Minimum direct gap and electron affinity of films with (11-20) faces

The table below lists the minimum direct gap and electron affinity of 12 films with (11-20) faces, all calculated with RPBE in SIESTA. All structures used here had first been relaxed with PBEsol.

| crystal | crystal structure | film | minimum direct gap (eV) | electron affinity (eV) |
|---|---|---|---|---|
| LaLuY2O6(11-20) | P3m1 | 5.5 Å | 3.182 | 0.562 |
| NaScO2(11-20) | R-3m | 9.4 Å | 3.396 | 0.692 |
| LaMg2TaO6(11-20) | R-3 | 11.1 Å | 3.983 | 1.510 |
| MgScGaO4(11-20) | R3m | 8.2 Å | 3.241 | 2.185 |
| Li2AlAuAs2(11-20) | R3m | 8.5 Å | 1.034 | 3.233 |
| ZnSiN2(11-20) | R-3m | 8.5 Å | 1.644 | 3.255 |
| AlIn3P4(11-20) | P3m1 | 4.1 Å | 2.205 | 3.287 |
| MgGeN2(11-20) | P3m1 | 9.6 Å | 0.836 | 3.594 |
| GeTe(11-20) | R3m | 12.5 Å | 0.630 | 3.711 |
| MgCd3Se3S(11-20) | R3m | 8.5 Å | 2.058 | 3.796 |
| LiGaTe2(11-20) | R3m | 6.5 Å | 1.102 | 4.084 |
| In4AsP2N(11-20) | R3m | 8.1 Å | 0.934 | 4.098 |

Of the crystals in the table, In4AsP2N(11-20) had the largest electron affinity, at 4.098 eV, and LaLuY2O6(11-20) the smallest electron affinity, at 0.562 eV. A larger electron affinity tended to go with a smaller minimum direct gap in this set.

Against this tendency, MgCd3Se3S(11-20) had a larger electron affinity than Li2AlAuAs2(11-20) (3.796 eV against 3.233 eV) but a minimum direct gap that was larger (2.058 eV against 1.034 eV). A further deviation appeared when LiGaTe2(11-20) was compared with MgGeN2(11-20). The minimum direct gap of LiGaTe2(11-20) came out larger (1.102 eV against 0.836 eV), although LiGaTe2(11-20) had the larger electron affinity (4.084 eV against 3.594 eV). We compared the 4 crystals that contain oxygen with the rest: their mean electron affinity was 1.237 eV, compared with 3.632 eV for the others.